**Computed band gaps for crystals that contain potassium**

We report here the band gaps of 12 crystals that contain potassium, as calculated at the AM05 level in VASP. Prior to these calculations, all structures were relaxed with PBEsol. Mean atomic masses were computed from the chemical formulae and do not depend on the calculations.

| crystal | structure | band gap (eV) | mean atomic mass (u) |
|---|---|---|---|
| K3ScF6 | Fm-3m | 6.51 | 27.6 |
| K2NaBiF6 | P4/mmm | 3.35 | 42.4 |
| KSbO2 | C2/c | 1.86 | 48.2 |
| KAgO | I4/mmm | 1.61 | 54.3 |
| K3Ta2NbO9 | P4/mmm | 1.59 | 47.7 |
| Cs3KAg4O4 | Imm2 | 1.54 | 77.8 |
| K2MnF4 | I4/mmm | 1.45 | 29.9 |
| K3FeF6 | Fm-3m | 1.40 | 28.7 |
| KLiBi2O6 | R32 | 0.26 | 56.0 |
| K2NiF4 | I4/mmm | 0.23 | 30.4 |
| KFe2As2 | I4/mmm | 0.00 | 60.1 |
| K3CoF6 | Fm-3m | 0.00 | 29.0 |

Within this set, the mean atomic mass does not vary with the band gap in any systematic way.

Calculations with AM05 usually give band gaps smaller than the measured ones, and the values here should be read with this in mind.